Results for crystals of space group I4/mmm: density, volume per atom and formation energy

Listed in the table are the density, volume per atom and formation energy of 15 crystals of space group I4/mmm, computed with PET-OMat-S+D3(BJ) using the UPET code. The mean atomic mass, by contrast, is not a result of the calculations. It can be found from the formula.

<table>
<tr><th>crystal</th><th>density (g/cm³)</th><th>volume per atom (Å³)</th><th>mean atomic mass (u)</th><th>formation energy (eV/atom)</th></tr>
<tr><td>Cs2Ca2BrCl5</td><td>3.100</td><td>32.3</td><td>60</td><td>−2.534</td></tr>
<tr><td>Na2La2AsCl5</td><td>3.086</td><td>31.0</td><td>58</td><td>−2.014</td></tr>
<tr><td>Y2Sc3N5</td><td>5.051</td><td>12.6</td><td>38</td><td>−1.982</td></tr>
<tr><td>Na2La2SbCl5</td><td>3.099</td><td>33.4</td><td>62</td><td>−1.912</td></tr>
<tr><td>Na2La2NCl5</td><td>3.157</td><td>27.1</td><td>52</td><td>−1.905</td></tr>
<tr><td>Na2La2BiCl5</td><td>3.457</td><td>34.1</td><td>71</td><td>−1.854</td></tr>
<tr><td>Sc3Al2N5</td><td>4.209</td><td>10.2</td><td>26</td><td>−1.706</td></tr>
<tr><td>Sc4InN5</td><td>5.248</td><td>11.5</td><td>36</td><td>−1.661</td></tr>
<tr><td>Y2ScAlN4</td><td>5.112</td><td>12.4</td><td>38</td><td>−1.574</td></tr>
<tr><td>Sc3Ga2N5</td><td>5.346</td><td>10.7</td><td>34</td><td>−1.293</td></tr>
<tr><td>Sc3In2N5</td><td>6.088</td><td>11.9</td><td>43</td><td>−1.184</td></tr>
<tr><td>K5Sr2As3</td><td>2.843</td><td>34.8</td><td>60</td><td>−0.597</td></tr>
<tr><td>Cs5Sr2Sb3</td><td>4.189</td><td>47.8</td><td>121</td><td>−0.589</td></tr>
<tr><td>Cs5Sr2Bi3</td><td>4.846</td><td>50.3</td><td>147</td><td>−0.517</td></tr>
<tr><td>Hf4P4C</td><td>6.787</td><td>23.1</td><td>94</td><td>−0.481</td></tr>
</table>

- A larger volume per atom and a higher mean atomic mass tend to go together in these crystals, even if not every crystal fits the pattern.
- Look at K5Sr2As3 and Hf4P4C to see that the rule is not strict: K5Sr2As3 has a larger volume per atom (34.8 Å³ against 23.1 Å³), but a lower mean atomic mass (60 u against 94 u).
- The series Sc3Al2N5 10.2 Å³, Sc3Ga2N5 10.7 Å³, Sc3In2N5 11.9 Å³ shows a group trend: as the element that changes moves down its group, the volume per atom grows step by step.